Here you find calculated maximum atomic spin moment and effective hole mass for 6 crystals that contain tellurium. The method is PBE, and the program is GPAW. The mean atomic mass is taken from the formula. It is not a result of the calculations.

```
crystal	max. spin moment of an atom (μB)	hole mass (mₑ)	mean atomic mass (u)
MnCdTe2 (Pmn2_1)	4.193	0.192	106
MnCdTe2 (P3m1)	4.201	0.186	106
Mn2InCuTe4 (I-42m)	3.968	1.698	100
CaMnTe2 (C2/m)	4.154	0.384	88
Cs2MnSnTe4 (Fddd)	4.085	0.392	119
NaCrTeS4 (P2/m)	2.695	1.455	47
```

Of all crystals in the table, MnCdTe2 (P3m1) has the largest maximum atomic spin moment (4.201 μB). NaCrTeS4 has the smallest maximum atomic spin moment (2.695 μB). Compare the effective hole mass and maximum atomic spin moment columns. Mostly, where the effective hole mass is larger, the maximum atomic spin moment is smaller. Take Mn2InCuTe4 and NaCrTeS4. The effective hole mass of Mn2InCuTe4 is larger (1.698 mₑ vs. 1.455 mₑ), but its maximum atomic spin moment is larger (3.968 μB vs. 2.695 μB). This goes against the trend.